# Tellurium vacancies: gap between filled and empty levels and maximum shift of a host atom

Here we collect 13 tellurium vacancies together with their gap between filled and empty levels and maximum shift of a host atom. Every value was calculated with r2SCAN, using VASP 6.6.1.

| crystal | crystal structure | defect | gap between filled and empty levels (eV) | max. shift of a host atom (Å) |
|---|---|---|---|---|
| Ge3Sb2Te3Se3 | Cm | Te vacancy (next to 2 Ge and 3 Sb), cell of 32 atoms | 0.0 | 1.347 |
| HgTe | wurtzite | Te vacancy, cell of 35 atoms | 0.2 | 0.878 |
| Hg3Te2S | P3m1 | Te vacancy (site 1 of 2), cell of 23 atoms | 0.0 | 0.700 |
| Y2TeO2 | I4/mmm | Te vacancy, cell of 24 atoms | 0.1 | 0.261 |
| Sb4Te3Se3 | – | Te vacancy (site 1 of 3), sheet, cell of 19 atoms | 0.6 | 0.426 |
| ZnHgTeS | P3m1 | Te vacancy, cell of 35 atoms | 0.6 | 2.747 |
| Ga7Te10 | R32 | Te vacancy (site 2 of 5), cell of 33 atoms | 1.0 | 0.558 |
| Zn6Te5Se | P31m | Te vacancy (site 1 of 2), cell of 35 atoms | 1.4 | 0.760 |
| InBi2SbTe6 | – | Te vacancy (next to 2 Bi and 1 In), sheet, cell of 19 atoms | 0.5 | 0.525 |
| ZnCdHgTe3 | P3m1 | Te vacancy (next to 1 Cd and 3 Hg), cell of 23 atoms | 1.3 | 2.678 |
| Zn3Te2Se | P3m1 | Te vacancy (site 3 of 4), cell of 35 atoms | 1.0 | 0.827 |
| Ge2Sn4Te3Se3 | P3m1 | Te vacancy (site 3 of 3), cell of 35 atoms | 0.3 | 0.530 |
| Ge4Te3Se | Pm | Te vacancy (site 2 of 2), cell of 31 atoms | 0.3 | 0.917 |

Of all the crystals in the table, the Te vacancy in ZnHgTeS has the largest maximum shift of a host atom, 2.747 Å, and the Te vacancy in Y2TeO2 the smallest, 0.261 Å. Knowing the gap between filled and empty levels of a crystal in this table tells us little about its maximum shift of a host atom. Averaged over the 4 crystals that contain zinc, the maximum shift of a host atom is 1.753 Å, compared with 0.682 Å for the remaining crystals.